Calculations with PBEsol in Quantum ESPRESSO 7.5 gave the degree of spin polarisation near the Fermi level, lattice parameter a, density and maximum atomic spin moment of 14 crystals of space group Immm, which are listed here.

```
crystal     degree of spin polarisation (%)  a (Å)  density (g/cm³)  max. spin moment of an atom (μB)
MnFe2Co                               33.96  2.783              8.6                              2.23
Ni2Au                                 75.75  2.706             13.8                              0.53
Co2Pd                                 75.37  2.594             10.4                              1.85
Zr2Ti2CrN5                             5.54  3.076              6.5                              2.24
NbCr2N3                               12.61  3.009              7.2                              1.98
Ta2CrC3                               16.07  3.096             12.1                              1.89
Mn2CoO3                                5.69  3.035              6.2                              3.73
Nb2CrCN2                               9.07  3.064              7.6                              1.82
Ni2Pd                                 81.65  2.613             10.4                              0.78
Co2Cu3                                68.16  2.445              9.3                              1.64
Co2NiCu2                              61.20  2.475              9.4                              1.65
Mn2FeCo                               38.27  2.731              8.7                              2.23
Sc3FeC4                               10.06  3.362              4.6                              0.58
Ni2Pt                                 71.43  2.634             14.3                              0.75
```

Of the crystals listed, Ni2Pd has the highest degree of spin polarisation near the Fermi level (81.65 %) and Zr2Ti2CrN5 the lowest degree of spin polarisation near the Fermi level (5.54 %). Where the density is higher, the degree of spin polarisation near the Fermi level is usually higher as well.

The tendency does not hold for Ta2CrC3 and Co2Cu3. Although Ta2CrC3 has the higher density, 12.1 g/cm³ compared with 9.3 g/cm³, its degree of spin polarisation near the Fermi level of 16.07 % is lower than the 68.16 % of Co2Cu3. Averaged over the 4 crystals that contain nickel, the degree of spin polarisation near the Fermi level is 72.51 %, against 27.48 % for the rest.